**Results for films that contain oxygen: ionisation energy, minimum direct gap and electron affinity**

The table lists the ionisation energy, minimum direct gap and electron affinity of 6 films that contain oxygen, calculated with revPBE in SIESTA. Before these calculations, all structures had been relaxed with r2SCAN.

```
crystal         crystal structure    film  ionisation energy (eV)  minimum direct gap (eV)  electron affinity (eV)
CdSnO3(11-20)                 R-3   8.2 Å                     6.5                      1.3                    5.18
ZrSO(100)                  P4/nmm  10.7 Å                     5.6                      1.5                    4.05
Sc2TaNbO8(001)               Immm   3.4 Å                     5.9                      2.2                    3.85
HfSnO4(110)                I4_1md   7.3 Å                     7.4                      2.4                    5.01
Na3PN2O6(010)                Imm2  10.5 Å                     5.0                      2.5                    2.56
NbAlO4(010)                  Pbcn  11.3 Å                     6.5                      2.7                    3.84
```

As a tendency, minimum direct gap and electron affinity move in opposite directions across these crystals. Compare HfSnO4(110) and ZrSO(100): the minimum direct gap is 2.4 eV for HfSnO4(110) and 1.5 eV for ZrSO(100), yet the electron affinity of HfSnO4(110), 5.01 eV, is larger than that of ZrSO(100), 4.05 eV. The largest electron affinity in the table belongs to CdSnO3(11-20) (5.18 eV), the smallest to Na3PN2O6(010) (2.56 eV).